Maximum atomic spin moments of selected crystals of space group Pm-3m

The table below lists maximum atomic spin moments for 8 crystals of space group Pm-3m, calculated with HSE06 in the unnamed code. The structures had been relaxed with PBE beforehand. The mean atomic mass is not a calculated result. It follows directly from the formula.

```
crystal  mean atomic mass (u)  max. spin moment of an atom (μB)
BaEu3O4                    82                              6.80
Eu3CdO4                    79                              6.72
Ba3EuO4                    78                              6.85
SrEu3O4                    76                              6.77
Eu3CoO4                    72                              6.53
Mn4P                       50                              4.41
Fe4N                       47                              3.18
SrCo3O4                    41                              2.73
```

Mean atomic mass tends to follow maximum atomic spin moment: the entries with a larger maximum atomic spin moment mostly show a higher mean atomic mass. Ba3EuO4 goes against this: its maximum atomic spin moment is larger than that of BaEu3O4 (6.85 μB against 6.80 μB), yet its mean atomic mass is lower (78 u against 82 u). The maximum atomic spin moment of Ba3EuO4 is the largest in the set (6.85 μB), and that of SrCo3O4 is the smallest (2.73 μB).